Calculated maximum atomic spin moment and mean nearest-neighbour distance of crystals that contain phosphorus

For 10 crystals that contain phosphorus, the maximum atomic spin moment and mean nearest-neighbour distance were calculated with rev-vdW-DF2, using VASP, and are collected in the table that follows. It should be kept in mind that the mean atomic mass follows from the formula alone and is not a computed result.

```
crystal         mean atomic mass (u)  max. spin moment of an atom (μB)  mean nearest-neighbour distance (Å)
FeP (Pnma)                     43.41                             0.611                               2.2211
CoAs2PCl2 (C2)                 51.78                             1.575                               2.2542
Fe2PBr (P4mm)                  55.64                             2.119                               2.3416
LiCoPO4 (R-3)                  22.98                             2.535                               1.6543
CrPS3 (C2/m)                   35.83                             2.636                               2.1732
CrPSe3 (C2/m)                  63.98                             2.748                               2.3867
CrPSe4 (C2/m)                  66.48                             2.807                               2.2923
CrPTe3 (C2/m)                  93.15                             2.810                               2.5699
FeNiP2S6 (C2)                  36.88                             3.089                               2.1237
FePO3 (C2/m)                   26.96                             3.461                               1.6609
```

The maximum atomic spin moment is largest for FePO3, which reaches 3.461 μB, and smallest for FeP, which has 0.611 μB. No consistent connection between the mean nearest-neighbour distance and the maximum atomic spin moment can be discerned in these data. The maximum atomic spin moment increases steadily along CrPS3 2.636 μB, CrPSe3 2.748 μB, CrPTe3 2.810 μB, where one element is replaced by the next one down its group.